# Calculated values: substitution energy and density of states near the Fermi level of point defects in crystals that contain sulfur

This table covers 9 point defects in crystals that contain sulfur. Their substitution energy and density of states near the Fermi level were obtained from calculations with r2SCAN+D3(BJ) in GPAW.

| crystal | crystal structure | defect | substitution energy (eV) | DOS within 0.4 eV of the Fermi level (states/eV per atom) |
|---|---|---|---|---|
| TaMoSeS3 | P3m1 | I-doped, cell of 24 atoms | 0.559 | 0.224 |
| SnTeS | P3m1 | Bi-doped, cell of 24 atoms | 0.433 | 0.386 |
| Ta2CuS4 | P3m1 | Br-doped, cell of 28 atoms | 1.166 | 0.294 |
| TaWSeS3 | P3m1 | As-doped, cell of 24 atoms | 1.659 | 0.498 |
| PtSeS | P-3m1 | In-doped, cell of 24 atoms | -0.031 | 0.207 |
| ZrTiSe2S2 | Pm | As-doped, cell of 24 atoms | 2.555 | 0.185 |
| TaMoS4 | Pmmn | Se-doped, cell of 24 atoms | 0.542 | 0.378 |
| NbSn2S6 | P-3m1 | P-doped, cell of 36 atoms | 1.530 | 0.214 |
| TiSnTe2S2 | P3m1 | P-doped, cell of 24 atoms | 1.173 | 0.332 |

Across the table, the density of states near the Fermi level and the substitution energy vary without a recognizable connection. Among the crystals listed, As-doped TaWSeS3 has the highest density of states near the Fermi level, at 0.498 states/eV per atom, and As-doped ZrTiSe2S2 the lowest density of states near the Fermi level, at 0.185 states/eV per atom.